**Electron affinity and minimum direct gap of films with (110) faces**

The values in the table were obtained from PBE+D3 calculations in CP2K 2026.2 and cover the electron affinity and minimum direct gap of 6 films with (110) faces. Before these calculations, the structures were relaxed with PBEsol.

| crystal | crystal structure | film | electron affinity (eV) | minimum direct gap (eV) |
|---|---|---|---|---|
| Na2BrCl(110) | P4/mmm | 11.5 Å | 2.1 | 4.67 |
| Cs2RbI3(110) | I4/mmm | 15.1 Å | 1.4 | 3.81 |
| MgZnO2(110) | P4/mmm | 6.4 Å | 3.4 | 2.71 |
| SnSiO4(110) | C222_1 | 10.2 Å | 6.1 | 2.70 |
| GaP(110) | zinc blende | 9.6 Å | 4.4 | 1.68 |
| InCuSe2(110) | I-42d | 4.1 Å | 3.9 | 1.31 |

Na2BrCl(110) gave the largest minimum direct gap of all the crystals listed (4.67 eV), and InCuSe2(110) gave the smallest minimum direct gap (1.31 eV). A larger minimum direct gap tended to go with a smaller electron affinity in this set. The tendency did not hold for SnSiO4(110) and InCuSe2(110). Although the minimum direct gap of SnSiO4(110) was larger (2.70 eV, compared with 1.31 eV), its electron affinity came out larger (6.1 eV, compared with 3.9 eV). MgZnO2(110) and SnSiO4(110) had nearly the same minimum direct gap (2.71 eV and 2.70 eV) but a clearly different electron affinity: 3.4 eV against 6.1 eV.